Density, mean nearest-neighbour distance and formation energy for a set of crystals that contain calcium

For each of 15 crystals that contain calcium, the table shows the density, mean nearest-neighbour distance and formation energy. These figures were computed with PBE, using VASP 6.6.1.

| crystal | structure | density (g/cm³) | mean nearest-neighbour distance (Å) | formation energy (eV/atom) |
|---|---|---|---|---|
| CaCdAg4I2N2 | I4/mmm | 6.99 | 2.52 | 0.05 |
| BaCaLiMgZn2 | Pm | 3.61 | 3.06 | −0.12 |
| Ba2Ca2LiMg3Zn4 | Pm | 3.66 | 3.06 | −0.12 |
| CaCd2 | P6/mmm | 5.51 | 3.07 | −0.34 |
| CaHgSn2 | P4/mmm | 7.50 | 3.33 | −0.37 |
| CaHgAs | P-62m | 6.99 | 3.00 | −0.62 |
| CaGa2P2 | R-3m | 3.73 | 2.55 | −0.69 |
| CaNb2Se6 | P4_2/mnm | 4.74 | 2.55 | −0.81 |
| CaHfSb2S2 | P4mm | 6.19 | 2.70 | −0.96 |
| CaZrTe3 | Pnma | 5.43 | 2.95 | −1.10 |
| CaZnSn2O6 | R3 | 5.64 | 2.09 | −1.88 |
| SrCaFe2O6 | P4/mmm | 5.01 | 2.06 | −1.98 |
| SrCaTiRuO6 | P4mm | 5.14 | 2.10 | −2.46 |
| CaMg3O4 | Pm-3m | 3.36 | 2.22 | −2.66 |
| BaCaNb2O6 | P4mm | 5.58 | 2.17 | −2.81 |

Among these crystals, CaHgSn2 has the highest density (7.50 g/cm³) and CaMg3O4 the lowest density (3.36 g/cm³). Between the formation energy and the density, this table shows no clear connection. Taken as a group, the 3 crystals that contain magnesium have a mean density of 3.54 g/cm³. The remaining crystals have a mean of 5.70 g/cm³. These are calculated crystals, and the calculations do not show that all of them can be made. Some have never existed outside of paper.